The density and volume per atom shown here for 8 crystals of space group I4/mmm that contain hydrogen come from PBEsol calculations run in VASP 6.6.1. The mean atomic mass column comes straight from the chemical formula, not from the calculations.

| crystal | density (g/cm³) | volume per atom (Å³) | mean atomic mass (u) |
|---|---|---|---|
| HBr | 2.8 | 24.3 | 40.5 |
| HCl | 1.4 | 21.7 | 18.2 |
| LaH3 | 5.7 | 10.4 | 35.5 |
| NbH | 7.9 | 9.8 | 47.0 |
| HfH2 | 11.8 | 8.4 | 60.2 |
| NaH | 1.2 | 17.0 | 12.0 |
| H4NF | 2.2 | 4.7 | 6.2 |
| TiH2 | 4.0 | 7.0 | 16.6 |

HfH2 comes out on top for density with 11.8 g/cm³, while NaH sits at the bottom with 1.2 g/cm³. In most cases, the crystals with a higher mean atomic mass also show a higher density.

Compare HBr with LaH3. Although the mean atomic mass of HBr is higher (40.5 u against 35.5 u), its density is lower, at 2.8 g/cm³ against 5.7 g/cm³. The density of HBr is lower than that of LaH3, even though its atoms are heavier. The reason is that they take up more room: 24.3 Å³ per atom against 10.4 Å³. Since density is the mean atomic mass divided by the volume per atom, the extra volume more than cancels the extra mass.